# Point defects in crystals that contain copper: distance to the site's neighbours and change in volume per atom

Calculated values of distance to the site's neighbours and change in volume per atom for 11 point defects in crystals that contain copper follow. Method: CHGNet 0.3.0, program: the chgnet package.

```
crystal,crystal structure,defect,mean distance to neighbours (Å),change in volume (%)
NiCu,CsCl type,12.5% Ge,2.43,1.0
Cu3Sn,P6_3/mmc,8.33% Co,2.72,-1.0
MgAl2Cu,Cmcm,25% Li,2.67,2.0
Al2CuIr,P4/mmm,6.25% Zn,2.62,0.1
Cu3Ag,P4/mmm,"8.33% Au, −2% biaxial strain in the (001) plane",2.72,3.2
Ti2Al3Cu,Cm,16.7% Zn,2.78,-0.7
MgCuSb,half-Heusler,"Cd-doped, cell of 24 atoms",2.93,4.1
BaCuO2,Cmcm,25% N,1.86,1.9
Cu2ZnSnSe4,I-4,"Pb-doped, cell of 32 atoms",2.79,1.0
GaInCu2Te4,I-4,"Sn-doped, cell of 32 atoms",2.92,1.5
GaCuSe2,I-42d,25% Cd,2.66,5.0
```

The distance to the site's neighbours ranges from 1.86 Å for BaCuO2 with 25% N to 2.93 Å for Cd-doped MgCuSb. The distance to the site's neighbours and the change in volume per atom do not follow each other in any clear way here. A pair close in distance to the site's neighbours is Cd-doped MgCuSb and Sn-doped GaInCu2Te4 (2.93 Å, 2.92 Å). Their changes in volume per atom are 4.1 % and 1.5 %.